**Calculated defect formation energy, outward shift of the neighbours, density of states near the Fermi level and maximum shift of a host atom of point defects in crystals that contain calcium**

Table 1 lists the defect formation energy, outward shift of the neighbours, density of states near the Fermi level and maximum shift of a host atom of 8 point defects in crystals that contain calcium. I calculated all values with PBEsol in VASP.

| crystal | crystal structure | defect | defect formation energy (eV) | mean outward shift of neighbours (Å) | DOS within 0.4 eV of the Fermi level (states/eV per atom) | max. shift of a host atom (Å) |
|---|---|---|---|---|---|---|
| CaHfAs2 | R-3m | Ca vacancy, −0.5% biaxial strain in the (0001) plane, cell of 27 atoms | 4.044 | −0.1 | 0.249 | 0.082 |
| CaSi2 | R-3m | Si vacancy (site 2 of 2), cell of 23 atoms | 1.753 | 0.1 | 0.274 | 0.117 |
| CaNi4Si2Pb | P-6m2 | Pb vacancy, cell of 31 atoms | 1.887 | 0.0 | 0.604 | 0.186 |
| CaPdPb | P-62m | Ca-on-Pd antisite (next to 6 Ca and 3 Pb), cell of 27 atoms | 1.788 | 0.2 | 0.481 | 0.460 |
| CaAl2 | cubic Laves | Ca-on-Al antisite, cell of 24 atoms | 2.474 | 0.1 | 0.502 | 0.122 |
| SrCaCu2O4 | P4/mmm | O vacancy, cell of 31 atoms | 2.428 | 0.0 | 0.180 | 0.147 |
| CaTaFe4 | F-43m | Ca vacancy, cell of 23 atoms | 1.268 | −0.1 | 0.913 | 0.263 |
| CaYPS | Pmmm | Y vacancy, −1.6% biaxial strain in the (100) plane, cell of 31 atoms | 7.226 | 0.1 | 0.224 | 0.097 |

The maximum shift of a host atom ranges from 0.082 Å for the Ca vacancy in CaHfAs2 to 0.460 Å for the Ca-on-Pd antisite in CaPdPb. As a rule, though not without exception, a crystal with a higher defect formation energy has a smaller maximum shift of a host atom here. This does not hold for the Pb vacancy in CaNi4Si2Pb and the Si vacancy in CaSi2. Although the Pb vacancy in CaNi4Si2Pb has the higher defect formation energy (1.887 eV against 1.753 eV), its maximum shift of a host atom (0.186 Å) is larger than that of the Si vacancy in CaSi2 (0.117 Å). All defects are neutral, and their energies refer to atoms exchanged with the pure elements.